### Maximum atomic spin moments for a set of crystals that contain nickel

The table lists the maximum atomic spin moments of 12 crystals that contain nickel, calculated with RPBE in GPAW. The geometries used here had been relaxed with PBEsol. The column of mean atomic mass follows from composition alone.

```
crystal             mean atomic mass (u)  max. spin moment of an atom (μB)
MnNiPdPt (Pmmm)                   103.78                               3.5
VNiPt (P4/nmm)                    101.57                               0.6
TlFeNiTeS (C222_1)                 95.72                               1.8
CoNi2Pd3 (Amm2)                    82.60                               2.0
NiPd (P4/mmm)                      82.56                               0.8
MnCoNiPd (Pmm2)                    69.75                               3.3
CaCoNiAs2 (I-4m2)                  61.51                               0.7
FeNi (R-3m)                        57.27                               2.4
FeNi (P4/mmm)                      57.27                               2.6
Al5Ni2AgRu (Pmm2)                  51.25                               0.5
Mn2CoNiSi2 (P-6m2)                 47.28                               2.1
MnNiSi (P6_3/mmc)                  47.24                               2.3
```

In these data, the mean atomic mass gives no clear indication of the maximum atomic spin moment.